**Crystals that contain selenium: band gaps**

We calculated the band gaps of 18 crystals that contain selenium with WC, using GPAW, and collect the values below. Before these calculations, all structures were relaxed with a different method, r2SCAN. The mean atomic mass column is computed from the chemical formula alone.

```
crystal,structure,band gap (eV),mean atomic mass (u)
CuBSeS,P-4,1.51,46.3
Al2Se2S,Imm2,2.17,48.8
Zn2SeS,P-4m2,1.49,60.4
ScAl2GaSe6,R3,0.73,64.2
Zn3Se2S,I-4m2,1.35,64.4
NaInSe2,I-42d,1.39,73.9
Na2TaNbSe6,R3,0.68,79.4
NiTeSe,P3m1,0.00,88.4
GeSn3Se4,P4/mmm,0.00,93.1
ZnCdTeSe,R3m,0.56,96.1
GeSb2Te2Se2,I-4m2,0.00,104.2
Cd2TeSe,P4/nmm,0.00,107.8
MgHgTeSe,R3m,0.22,107.9
CdHg3SeS3,Amm2,0.00,111.2
Bi2AsSeCl,I-4m2,0.00,121.5
GePbTeSe,P4/mmm,0.00,121.6
Pb4Te2SeS,C2/m,0.48,149.4
Pb3TeSe2,P2/m,0.21,151.2
```

As the mean atomic mass grows, the band gap tends to fall, though not in every case. Pb4Te2SeS and NiTeSe go against this tendency. Pb4Te2SeS has the higher mean atomic mass (149.4 u against 88.4 u), yet its band gap, 0.48 eV, is larger than that of NiTeSe, 0.00 eV. Among the 6 crystals that contain sulfur, the band gap averages 1.17 eV. Outside this group the average is 0.32 eV.